# Work function and mean nearest-neighbour distance of sheets that contain tantalum

What follows is a table of 10 sheets that contain tantalum together with their work function and mean nearest-neighbour distance, each value calculated with PBE in VASP 6.6.1.

\begin{tabular}{lrr}
\hline
crystal & work function (eV) & mean nearest-neighbour distance (Å) \\
\hline
TaW2MoSe8 & 5.324 & 2.56 \\
TaMoSe2S2 & 5.594 & 2.48 \\
Ta2ZnSe5 & 4.920 & 2.50 \\
TaNbSe2O2 & 5.943 & 2.27 \\
ZrTaSe4 & 4.923 & 2.63 \\
Ta4MoS10 & 5.859 & 2.46 \\
Ta2NiS5 & 5.446 & 2.35 \\
ZrTaSnSe5S & 5.340 & 2.62 \\
Ta2NbSnTe4Se4 & 4.847 & 2.70 \\
TaBiTe2Se2 & 5.189 & 2.70 \\
\hline
\end{tabular}

Comparing the columns shows that a smaller work function mostly accompanies a larger mean nearest-neighbour distance, even if the pattern has exceptions. One exception is ZrTaSnSe5S compared with Ta2ZnSe5. Although the mean nearest-neighbour distance of ZrTaSnSe5S is larger, at 2.62 Å against 2.50 Å, its work function of 5.340 eV is larger than the 4.920 eV of Ta2ZnSe5.